### Crystals of four elements: density, Young's modulus, transverse speed of sound and bulk modulus

Listed below are 14 crystals of four elements with their density, Young's modulus, transverse speed of sound and bulk modulus, as obtained from SevenNet-0 calculations in SevenNet 0.13.0.

| crystal | density (g/cm³) | Young's modulus (GPa) | transverse speed of sound (km/s) | bulk modulus (GPa) |
|---|---|---|---|---|
| In6Sb2AsP3 (P31m) | 5.0 | 38 | 1.67 | 40.6 |
| K2ZnS2O6 (R-3m) | 3.2 | 60 | 2.68 | 50.1 |
| LiYRhSb (F-43m) | 7.2 | 62 | 1.75 | 110.5 |
| BaSrPbF6 (P3m1) | 5.5 | 69 | 2.20 | 62.3 |
| AlAu2PbO4 (P-6m2) | 10.1 | 79 | 1.67 | 136.5 |
| LaGa2Ag3O6 (C2/m) | 6.6 | 91 | 2.24 | 111.7 |
| MgZn2CdO4 (Cm) | 5.1 | 92 | 2.56 | 116.0 |
| AlInCdO4 (R3m) | 5.9 | 97 | 2.43 | 146.1 |
| Al2BBiO6 (C2) | 5.0 | 97 | 2.73 | 82.5 |
| GdCN2F (Cmcm) | 5.7 | 100 | 2.57 | 86.5 |
| Ti2GaFeCo2 (Cmcm) | 7.2 | 122 | 2.48 | 159.0 |
| Ba2TiPbO6 (P4mm) | 6.9 | 153 | 2.99 | 98.5 |
| Y2TaNbO8 (C2) | 6.3 | 154 | 3.05 | 137.8 |
| FeCoPtRh (Pmmm) | 13.0 | 190 | 2.36 | 165.4 |

Of all entries, FeCoPtRh has the highest density, at 13.0 g/cm³, and K2ZnS2O6 the lowest, at 3.2 g/cm³. The density and the bulk modulus largely increase together: the higher the bulk modulus, the higher the density in most cases. Against this tendency, the density of AlInCdO4 (5.9 g/cm³) is lower than that of LiYRhSb (7.2 g/cm³), even though the bulk modulus of AlInCdO4 (146.1 GPa) is higher than that of LiYRhSb (110.5 GPa).